## Table of effective hole mass, volume per atom and effective electron mass for crystals that contain gallium

Calculations with LDA in CP2K 2026.2 give the effective hole mass, volume per atom and effective electron mass of the 11 crystals that contain gallium shown in the table.

```json
[
  {"crystal": "Ga2InAs2P", "structure": "I-4m2", "hole mass (mₑ)": 0.1, "volume per atom (Å³)": 23.02, "electron mass (mₑ)": 0.026},
  {"crystal": "AlGa2Sb3", "structure": "I-4m2", "hole mass (mₑ)": 0.1, "volume per atom (Å³)": 27.99, "electron mass (mₑ)": 0.036},
  {"crystal": "AlGa5As6", "structure": "P31m", "hole mass (mₑ)": 0.1, "volume per atom (Å³)": 22.22, "electron mass (mₑ)": 0.048},
  {"crystal": "Ga3As2P", "structure": "Imm2", "hole mass (mₑ)": 0.1, "volume per atom (Å³)": 21.34, "electron mass (mₑ)": 0.051},
  {"crystal": "Al2Ga4As3P3", "structure": "Cm", "hole mass (mₑ)": 0.2, "volume per atom (Å³)": 21.00, "electron mass (mₑ)": 0.109},
  {"crystal": "GaIn2BN4", "structure": "Pm", "hole mass (mₑ)": 0.3, "volume per atom (Å³)": 11.47, "electron mass (mₑ)": 0.162},
  {"crystal": "AlGaIn3P5", "structure": "Cm", "hole mass (mₑ)": 0.4, "volume per atom (Å³)": 22.75, "electron mass (mₑ)": 0.092},
  {"crystal": "Al2GaInN4", "structure": "Pm", "hole mass (mₑ)": 0.6, "volume per atom (Å³)": 11.59, "electron mass (mₑ)": 0.213},
  {"crystal": "Ga2CdS4", "structure": "spinel", "hole mass (mₑ)": 0.7, "volume per atom (Å³)": 19.53, "electron mass (mₑ)": 0.109},
  {"crystal": "InGaZnO4", "structure": "R3m", "hole mass (mₑ)": 1.0, "volume per atom (Å³)": 11.48, "electron mass (mₑ)": 0.193},
  {"crystal": "CaMgGaAgSe4", "structure": "I-4", "hole mass (mₑ)": 1.8, "volume per atom (Å³)": 26.52, "electron mass (mₑ)": 0.151}
]
```

A larger effective electron mass mostly goes with a smaller volume per atom in this table. An exception: CaMgGaAgSe4 has a larger effective electron mass than Ga3As2P (0.151 mₑ and 0.051 mₑ), but the volume per atom of CaMgGaAgSe4, 26.52 Å³, is larger than that of Ga3As2P, 21.34 Å³. The volume per atom ranges from 11.47 Å³ for GaIn2BN4 to 27.99 Å³ for AlGa2Sb3. The mean volume per atom is 16.06 Å³ over the 5 crystals that contain indium and 23.10 Å³ over the rest.

The volumes from LDA are usually slightly below measured values, which makes the densities slightly too high.